### Table of change in volume per atom, distance to the site's neighbours and gap between filled and empty levels for point defects in crystals that contain oxygen

I ran r2SCAN calculations in the unnamed code for 9 point defects in crystals that contain oxygen, and the table collects the resulting change in volume per atom, distance to the site's neighbours and gap between filled and empty levels.

```
crystal    crystal structure                      defect  change in volume (%)  mean distance to neighbours (Å)  gap between filled and empty levels (eV)
Cu2O                   Pn-3m                    3.12% Be                -1.052                            1.520                                      0.00
LaYNb2O8                  C2                      25% Zr                 0.591                            2.022                                      0.00
WO3                   P4/nmm                    12.5% Ti                 0.053                            1.903                                      0.00
MgHfIn2O6              P-3m1  Bi-doped, cell of 40 atoms                 2.853                            2.415                                      0.00
CaTiGeO5                C2/c  Cl-doped, cell of 32 atoms                 3.253                            2.173                                      0.09
BaTe2O6                 Cmcm   K-doped, cell of 36 atoms                 0.959                            3.056                                      0.58
BaSnO3      cubic perovskite                     8.33% S                 6.518                            2.370                                      0.77
Al2SiGeO7                 Cm                     7.14% F                 3.145                            1.704                                      0.87
LiNbO3                   R-3   K-doped, cell of 40 atoms                 5.573                            2.479                                      4.41
```

If you compare gaps between filled and empty levels and changes in volume per atom, the crystals with the larger gaps between filled and empty levels mostly also have the larger changes in volume per atom. K-doped BaTe2O6 goes against this. Its gap between filled and empty levels is larger than that of Bi-doped MgHfIn2O6 (0.58 eV against 0.00 eV), yet its change in volume per atom is smaller (0.959 % against 2.853 %). Looking at the change in volume per atom, the range runs from -1.052 % for Cu2O with 3.12% Be up to 6.518 % for BaSnO3 with 8.33% S.